## Crystals that contain sulfur: effective electron mass, band gap and effective hole mass

None of the values in this table are measured. The effective electron mass, band gap and effective hole mass of these 6 crystals that contain sulfur come from LDA calculations carried out in FLEUR. Before these calculations, the structures had been relaxed with r2SCAN+D3(BJ), which is not the method used for the values here.

```
crystal           electron mass (mₑ)  band gap (eV)  hole mass (mₑ)
GaInS2 (R3m)                   0.152          0.814           0.297
MoS2 (R3m)                     0.643          0.815           0.732
HfS2 (P6_3mc)                  0.587          0.955           0.744
Mo2Se3S (P-3m1)                0.630          0.480           1.026
SnS2 (CdI2 type)               0.403          1.245           1.069
BiSI (Pnma)                    0.305          1.635           1.317
```

On the whole, band gap and effective hole mass move in the same direction here. Crystals with a larger band gap mostly show a larger effective hole mass. A counterexample is MoS2, which has a larger band gap than Mo2Se3S (0.815 eV against 0.480 eV) and still an effective hole mass that is smaller (0.732 mₑ against 1.026 mₑ). Of all the crystals listed, BiSI has the largest band gap (1.635 eV) and Mo2Se3S the smallest (0.480 eV).